Below are the electron affinity, ionisation energy, mean nearest-neighbour distance and band gap of 12 films that contain magnesium. All values come from calculations with PBE in the unnamed plane-wave code.

```
crystal             crystal structure                     film  electron affinity (eV)  ionisation energy (eV)  mean nearest-neighbour distance (Å)  band gap (eV)
Mg2ZnSi3N6(010)                    Cm                    9.2 Å                     3.4                   4.788                                1.775          1.392
Mg2TiSiO6(0001)                     –   9 Å, Si at the surface                     3.8                   7.219                                1.801          3.442
MgZn2O3(110)                   Cmc2_1                    9.7 Å                     3.8                   5.697                                1.935          1.854
MgZn4O5(10-10)                      –  14 Å, Mg at the surface                     4.0                   5.075                                1.956          1.120
MgZn3CdGeO6(10-10)                  –  10 Å, Ge at the surface                     4.2                   5.634                                1.977          1.417
Mg2ZnHgO4(010)                   Amm2                   12.0 Å                     5.0                   5.530                                1.991          0.508
MgZnCd2S2O2(110)                 Amm2                    7.0 Å                     4.2                   5.628                                2.071          1.466
K2MgMnF6(110)                    C2/m                    9.3 Å                     1.4                   3.629                                2.118          2.199
MgZnSe2(11-20)                    R3m                    8.3 Å                     3.7                   5.974                                2.464          2.231
Mg5TeSe3S(100)                   Imm2                    8.6 Å                     3.4                   5.468                                2.529          2.032
Mg2Cd2TeSe3(11-20)               P3m1                    6.6 Å                     3.8                   5.824                                2.604          2.037
MgSe(110)                   rock salt                    9.7 Å                     4.1                   4.820                                2.657          0.760
```

The ionisation energy does not rise or fall with the mean nearest-neighbour distance in any consistent manner here. Although Mg2ZnSi3N6(010) and Mg2TiSiO6(0001) are nearly equal in mean nearest-neighbour distance, 1.775 Å against 1.801 Å, they differ clearly in ionisation energy, 4.788 eV against 7.219 eV.